**Computed densities for crystals that contain sulfur**

In VASP, with PBEsol+D4, the densities were calculated for 7 crystals that contain sulfur, and the table reports the results. Unlike the other columns, the mean atomic mass comes from the formula rather than from the calculations.

| crystal | structure | mean atomic mass (u) | density (g/cm³) |
|---|---|---|---|
| CdS | zinc blende | 72.23 | 4.9 |
| PtS2 | CdI2 type | 86.40 | 8.7 |
| AgGaS2 | I-42d | 60.43 | 4.9 |
| CS2 | Cmce | 25.38 | 1.8 |
| ZnS | wurtzite | 48.72 | 4.3 |
| PbS | CsCl type | 119.63 | 8.9 |
| MnS | zinc blende | 43.50 | 5.0 |

In general, a higher mean atomic mass goes with a higher density in this table. With a mean atomic mass of 72.23 u, CdS exceeds MnS (43.50 u) in this respect, yet the density of CdS, 4.9 g/cm³, is lower than that of MnS, 5.0 g/cm³. In these units, density in g/cm³ equals 1.6605 times the mean atomic mass in u divided by the volume per atom in Å³. The density ranges from 1.8 g/cm³ for CS2 to 8.9 g/cm³ for PbS.